### Minimum direct gap and density in a set of crystals that contain zirconium

Using VASP 6.6.1 with PBEsol, the minimum direct gap and density of 8 crystals that contain zirconium were calculated, and they are listed in the following table. The results say nothing about whether each crystal can be made. Some of them have been described only on paper.

| crystal | structure | minimum direct gap (eV) | density (g/cm³) |
|---|---|---|---|
| ZrSiC2 | Cm | 0.4 | 4.54 |
| YZrNO2 | Pmma | 1.1 | 5.47 |
| ZrHf2GeO8 | P-4m2 | 1.2 | 8.38 |
| Zr3SiGe2N8 | Pm | 2.0 | 4.65 |
| ZrTi2Pb3O9 | Pm | 2.2 | 8.00 |
| ZrHfTi2O8 | I-4 | 3.3 | 6.49 |
| ZrHf2GeO8 | P-42m | 4.0 | 8.51 |
| Zr2SiGeO8 | C2 | 4.8 | 2.34 |

The density ranges from 2.34 g/cm³ for Zr2SiGeO8 to 8.51 g/cm³ for ZrHf2GeO8 (P-42m). In this table, the density and the minimum direct gap show no clear relation.